**Crystals with the cubic perovskite structure: density and volume per atom**

Calculated density and volume per atom are given for 9 crystals with the cubic perovskite structure. The calculations used PET-OMAD-S+D3(BJ) and were run in UPET.

```
crystal  density (g/cm³)  volume per atom (Å³)
SrHfO3             7.713                  13.5
BaSnO3             7.330                  13.8
SrSnO3             6.435                  13.1
BaZrO3             6.394                  14.4
BaTiO3             6.298                  12.3
SrZrO3             5.452                  13.8
CsPbBr3            4.952                  38.9
CsPbCl3            4.331                  34.2
CsCdCl3            4.284                  27.3
```

The volume per atom and the density broadly move in opposite directions: a larger volume per atom usually comes with a lower density. BaSnO3 and BaTiO3 do not follow this tendency. BaSnO3 has the larger volume per atom (13.8 Å³ against 12.3 Å³), but its density (7.330 g/cm³) is higher than that of BaTiO3 (6.298 g/cm³). Despite its larger volume per atom, BaSnO3 has the higher density. Its atoms are heavier on average (61 u against 47 u for BaTiO3), and density is mean atomic mass divided by volume per atom. One more exception is given by CsPbBr3 and CsCdCl3. Although the volume per atom of CsPbBr3 is larger (38.9 Å³ compared with 27.3 Å³), the density of CsPbBr3 is higher (4.952 g/cm³ compared with 4.284 g/cm³). The mean atomic mass of CsPbBr3 is 116 u, against 70 u for CsCdCl3. This outweighs the larger volume per atom of CsPbBr3, so CsPbBr3 is the denser of the two, density being mean atomic mass over volume per atom. Of the crystals listed, SrHfO3 has the highest density, at 7.713 g/cm³, and CsCdCl3 the lowest, at 4.284 g/cm³.